### Calculated mean nearest-neighbour distance and band gap of crystals that contain aluminium

For 8 crystals that contain aluminium, the table reports the mean nearest-neighbour distance and band gap as calculated with LAK in VASP.

```
crystal      structure  mean nearest-neighbour distance (Å)  band gap (eV)
LaLuAl2O6          R32                                1.993          5.562
AlN           wurtzite                                1.893          5.357
AlAs       zinc blende                                2.482          2.194
GaAlAs2          P-4m2                                2.485          1.660
Al4SbP3             Cm                                2.414          1.312
Sr2AlBiO6        Fm-3m                                2.116          0.673
AlNi2Ag          F-43m                                2.598          0.000
AlIn2Sb2N        I-4m2                                2.507          0.000
```

As a rule, the mean nearest-neighbour distance is smaller where the band gap is larger, with some exceptions. Against the trend, the mean nearest-neighbour distance of AlAs is larger than that of Sr2AlBiO6, 2.482 Å against 2.116 Å, although its band gap is larger, 2.194 eV against 0.673 eV.